**Crystals of two elements: transverse speed of sound and Poisson's ratio**

The table lists 8 crystals of two elements. For each, it gives the transverse speed of sound and Poisson's ratio. All values were calculated with PET-MAD-S 1.6 in UPET 0.3.1.

```
crystal              transverse speed of sound (km/s)  Poisson's ratio
Au2Bi (cubic Laves)                             1.087             0.42
AlAs (NiAs type)                                2.485             0.36
YPt3 (Cu3Au type)                               2.065             0.31
NaIn3 (Cu3Au type)                              1.534             0.30
InP (wurtzite)                                  2.515             0.30
NbC (NiAs type)                                 4.410             0.29
MgRh (CsCl type)                                3.105             0.25
SiGe (Cm)                                       3.493             0.25
```

The Poisson's ratio and the transverse speed of sound tend to move in opposite directions. A higher Poisson's ratio usually comes with a lower transverse speed of sound. Not every pair fits. AlAs has the higher Poisson's ratio, 0.36 compared with 0.30 for NaIn3. Its transverse speed of sound, 2.485 km/s, is higher than the 1.534 km/s of NaIn3.